## Table of ionisation energy and minimum direct gap for films that contain arsenic

Calculated values of the ionisation energy and minimum direct gap for 16 films that contain arsenic are collected in the table. The calculations used HSE06@PBE in GPAW. Before these calculations, the structures had been relaxed with another method, PBE.

| crystal | crystal structure | film | ionisation energy (eV) | minimum direct gap (eV) |
|---|---|---|---|---|
| KMgAs(100) | P4/nmm | 11.4 Å | 4.0 | 1.491 |
| In2SbAs(10-10) | – | 8 Å, Sb at the surface | 4.5 | 0.737 |
| Ga2SbAs(110) | – | 9 Å, As at the surface | 5.0 | 1.060 |
| AlGa5As6(010) | Cm | 18.3 Å | 5.3 | 1.424 |
| AlGa2SbAs2(100) | I-4m2 | 4.2 Å | 5.3 | 1.626 |
| AlGa3InAs5(010) | Cm | 8.3 Å | 5.4 | 1.702 |
| Ga3AlAs4(010) | Cm | 8.2 Å | 5.4 | 1.875 |
| AlGa2As3(11-20) | P3m1 | 8.1 Å | 5.5 | 1.942 |
| AlGa3As2P2(010) | Cm | 8.0 Å | 5.7 | 2.283 |
| AlGa4As5(010) | Cm | 4.1 Å | 5.7 | 2.400 |
| AlGaSbAs(010) | Cm | 4.2 Å | 5.7 | 2.251 |
| GaAs(11-20) | wurtzite | 4.1 Å | 5.9 | 2.445 |
| Al3B3AsN5(11-20) | – | 9 Å, As at the surface | 5.9 | 2.756 |
| AlGa2As2P(100) | Imm2 | 4.0 Å | 5.9 | 2.645 |
| Al4GaAs2P3(100) | Imm2 | 7.9 Å | 6.0 | 2.064 |
| HgAs2O6(11-20) | P-31m | 5.0 Å | 8.7 | 4.340 |

In most cases, a crystal with a higher ionisation energy also has a larger minimum direct gap. Against this tendency, Al4GaAs2P3(100) has a higher ionisation energy than AlGa4As5(010) (6.0 eV against 5.7 eV) and still a smaller minimum direct gap (2.064 eV against 2.400 eV). For the 4 crystals that contain antimony, the minimum direct gap averages 1.418 eV. The other crystals average 2.281 eV. At the top of the range of minimum direct gap is HgAs2O6(11-20) with 4.340 eV. At the bottom is In2SbAs(10-10) with 0.737 eV.